## Crystals that contain aluminium: effective hole mass and band gap

For 6 crystals that contain aluminium, we calculated the effective hole mass and band gap with r2SCAN as implemented in GPAW. Before these calculations, the structures were relaxed with PBE, which is a different method. The calculations do not provide the mean atomic mass. It is obtained from the formula of each crystal.

```json
[
  {"crystal": "Al5GaN6 (R3)", "hole mass (mₑ)": 0.7, "mean atomic mass (u)": 24.1, "band gap (eV)": 4.3},
  {"crystal": "Al7InAs3P5 (Cm)", "hole mass (mₑ)": 0.3, "mean atomic mass (u)": 42.7, "band gap (eV)": 1.8},
  {"crystal": "Al3Ga2As3P2 (Imm2)", "hole mass (mₑ)": 0.3, "mean atomic mass (u)": 50.7, "band gap (eV)": 1.7},
  {"crystal": "Al3AsP2 (Pmm2)", "hole mass (mₑ)": 0.4, "mean atomic mass (u)": 36.3, "band gap (eV)": 1.6},
  {"crystal": "Al4Sb2AsP (Fmm2)", "hole mass (mₑ)": 0.4, "mean atomic mass (u)": 57.2, "band gap (eV)": 1.2},
  {"crystal": "AlGaSbP (R3m)", "hole mass (mₑ)": 0.2, "mean atomic mass (u)": 62.4, "band gap (eV)": 0.7}
]
```

A larger band gap generally goes with a lower mean atomic mass, although not in every case. Al7InAs3P5 and Al3AsP2 run against this tendency. Al7InAs3P5 has the larger band gap of the two (1.8 eV against 1.6 eV), yet its mean atomic mass is higher (42.7 u against 36.3 u).